Calculated values, SevenNet-0+D3(BJ) in SevenNet: volume per atom, lattice parameter c and density for 12 crystals of the CdI2 type, one row per crystal.

| crystal | volume per atom (Å³) | c (Å) | density (g/cm³) |
|---|---|---|---|
| PtS2 | 17.4 | 4.8278 | 8.23 |
| SiS2 | 18.3 | 5.9283 | 2.79 |
| HfS2 | 21.4 | 5.7191 | 6.27 |
| ZrS2 | 21.7 | 5.6657 | 3.96 |
| SiSe2 | 21.8 | 6.3065 | 4.72 |
| MgCl2 | 22.5 | 5.9568 | 2.34 |
| HfSe2 | 24.1 | 6.0396 | 7.73 |
| ZrSe2 | 24.2 | 6.0240 | 5.69 |
| SnSe2 | 24.9 | 5.8192 | 6.15 |
| MgBr2 | 26.8 | 6.3538 | 3.80 |
| CaBr2 | 32.1 | 6.2325 | 3.45 |
| MgI2 | 33.6 | 6.7890 | 4.58 |

- The lattice parameter c and the volume per atom tend to rise together in this table, although a few rows break the pattern.
- I note SiSe2 as an exception. Against SnSe2, it has the larger lattice parameter c (6.3065 Å against 5.8192 Å), while its volume per atom is smaller (21.8 Å³ against 24.9 Å³).
- Similar lattice parameter c, different volume per atom: SiSe2 has 6.3065 Å and 21.8 Å³, CaBr2 has 6.2325 Å and 32.1 Å³.